Computed density, Young's modulus, elastic constant C12 and Debye temperature for crystals that contain iridium

Values for density, Young's modulus, elastic constant C12 and Debye temperature of 7 crystals that contain iridium come from PET-OMat-S calculations run in UPET.

| crystal | structure | density (g/cm³) | Young's modulus (GPa) | C12 (GPa) | elastic Debye temperature (K) |
|---|---|---|---|---|---|
| HfIr2 | cubic Laves | 18.5 | 249.7 | 199.49 | 293 |
| CdIr3N | Pm-3m | 16.3 | 177.0 | 186.54 | 275 |
| TaIr3 | Cu3Au type | 20.8 | 493.6 | 210.64 | 414 |
| CuIr | R-3m | 15.8 | 245.7 | 176.78 | 340 |
| Y4MgScIr2 | R-3m | 7.4 | 62.8 | 64.23 | 209 |
| Ir3Ru4 | R-3m | 16.5 | 501.0 | 184.39 | 479 |
| LiIn2Ir | Heusler | 10.2 | 95.0 | 89.24 | 240 |

Crystals with a higher Young's modulus mostly have a higher Debye temperature too. HfIr2 breaks the pattern relative to CuIr, with a higher Young's modulus (249.7 GPa vs 245.7 GPa) but a lower Debye temperature (293 K vs 340 K).